Crystals of space group P4/mbm and their densities of states near the Fermi level

Here we collect the densities of states near the Fermi level of 13 crystals of space group P4/mbm. The values come from calculations with PBEsol, run in FLEUR. A separate relaxation with r2SCAN gave the crystal structures used here. The column for mean atomic mass does not come from the calculations. It is taken from the formula.

| crystal | DOS within 0.2 eV of the Fermi level (states/eV per atom) | mean atomic mass (u) |
|---|---|---|
| Zr2TiSi2 | 1.01 | 57 |
| Al2Mo3 | 0.84 | 68 |
| FeRe2B2 | 0.73 | 90 |
| La2InNi2 | 0.70 | 102 |
| CoRe2B2 | 0.64 | 91 |
| RuRe2B2 | 0.61 | 99 |
| Lu2Pd2Pb | 0.53 | 154 |
| Lu2Pd2Sn | 0.51 | 136 |
| Mo3B2 | 0.50 | 62 |
| Hf2TaSi2 | 0.38 | 119 |
| V3B2 | 0.37 | 35 |
| TiTa2Si2 | 0.29 | 93 |
| TiNb2Si2 | 0.28 | 58 |

The density of states near the Fermi level is highest for Zr2TiSi2, at 1.01 states/eV per atom. It is lowest for TiNb2Si2, at 0.28 states/eV per atom. The mean atomic mass and the density of states near the Fermi level appear unrelated in this table.